Crystals that contain antimony and their calculated shear modulus, bulk modulus, volume per atom and density

For 6 crystals that contain antimony the table gives shear modulus, bulk modulus, volume per atom and density. The numbers were calculated with PBE+D3(BJ), run in CP2K.

```
crystal	shear modulus (GPa)	bulk modulus (GPa)	volume per atom (Å³)	density (g/cm³)
Sb2S3 (R-3m)	29.7	44	23.60	4.780
Al4SbAs2P (Pm)	39.8	70	23.61	3.609
Sb2Se3 (R-3m)	28.0	42	26.46	6.031
BiSbSe3 (C2/m)	26.0	42	27.42	6.874
In3SbP2 (Imm2)	26.4	55	28.73	5.088
BiSbTe2Se (P2/m)	24.3	39	31.16	7.087
```

On the whole, the crystals with a higher shear modulus are the ones with a lower density. Sb2Se3 breaks this: its shear modulus is higher than that of In3SbP2, 28.0 GPa against 26.4 GPa, yet its density is higher, 6.031 g/cm³ against 5.088 g/cm³.